Here you will find 9 crystals of space group R-3m with their density and volume per atom, each value calculated using PBE as implemented in the unnamed plane-wave code.

| crystal | density (g/cm³) | volume per atom (Å³) |
|---|---|---|
| LiH | 0.81 | 8.12 |
| Al2BN | 2.73 | 11.98 |
| CaF2 | 3.10 | 13.94 |
| Mn2SbN3 | 5.33 | 14.21 |
| TiSb2N3 | 6.43 | 14.36 |
| CoAu | 14.38 | 14.78 |
| Li3YPdIr3 | 10.84 | 15.19 |
| Ti4Mo | 5.67 | 16.82 |
| NbSnSb3 | 5.55 | 34.50 |

There is a general tendency for a higher density to go with a larger volume per atom. Do not expect it to hold for every pair. There are exceptions, CoAu among them. Its density (14.38 g/cm³) is higher than that of NbSnSb3 (5.55 g/cm³), while its volume per atom (14.78 Å³) is smaller than that of NbSnSb3 (34.50 Å³). To get the density, divide the mean atomic mass (in u) by the volume per atom (in Å³) and multiply by 1.6605. The result is in g/cm³.